The table below lists the densities of states near the Fermi level of 9 crystals that contain bismuth, as calculated with LDA in GPAW. It should be kept in mind that the mean atomic mass depends only on the formula and is not a computed result.

```
crystal                DOS within 0.2 eV of the Fermi level (states/eV per atom)  mean atomic mass (u)
Ta2Nb2Bi3As (C2)                                                           0.277                156.20
KNb2BiO6 (I-42m)                                                           0.317                 52.99
LiPbBi (half-Heusler)                                                      0.261                141.04
CoGeBi2O6 (R3)                                                             0.620                 64.55
InIrBi (half-Heusler)                                                      0.449                172.01
GaBi (NiAs type)                                                           0.560                139.35
GaBi (CsCl type)                                                           0.545                139.35
CdSiBi2 (P-4m2)                                                            0.479                139.61
Al2InBiAs2 (P3m1)                                                          0.178                 87.93
```

At one end of the range lies CoGeBi2O6, whose density of states near the Fermi level of 0.620 states/eV per atom is the highest in the table. At the other end lies Al2InBiAs2, with 0.178 states/eV per atom. If the crystals are sorted by mean atomic mass, the values of density of states near the Fermi level show no recognisable trend.